The band gap and electron affinity of 7 films that contain germanium were calculated with PBE+D3(BJ), using SIESTA 5.4.2, and are given in the table. Structures were relaxed beforehand with PBEsol.

```
crystal        crystal structure    film  band gap (eV)  electron affinity (eV)
GeSnO4(100)                 Cmmm  12.9 Å           0.72                    7.11
RbGeCl3(100)              P2_1/m   5.5 Å           3.98                    2.24
Si3GeO8(010)                Immm   9.0 Å           2.95                    4.77
GeO2(100)                 rutile  11.1 Å           1.92                    6.25
SiGeN2O(100)                P2_1  14.4 Å           2.99                    3.75
SiGeSnN4(010)             P2_1/m   7.8 Å           0.27                    5.25
Si2GeN4(010)              P2_1/m   4.4 Å           0.64                    5.17
```

Electron affinity is largest for GeSnO4(100) (7.11 eV) and smallest for RbGeCl3(100) (2.24 eV). Crystals with a larger electron affinity mostly have a smaller band gap, with some exceptions. One exception: the electron affinity of GeSnO4(100) is larger than that of SiGeSnN4(010), 7.11 eV against 5.25 eV, yet its band gap, 0.72 eV, is larger than 0.27 eV.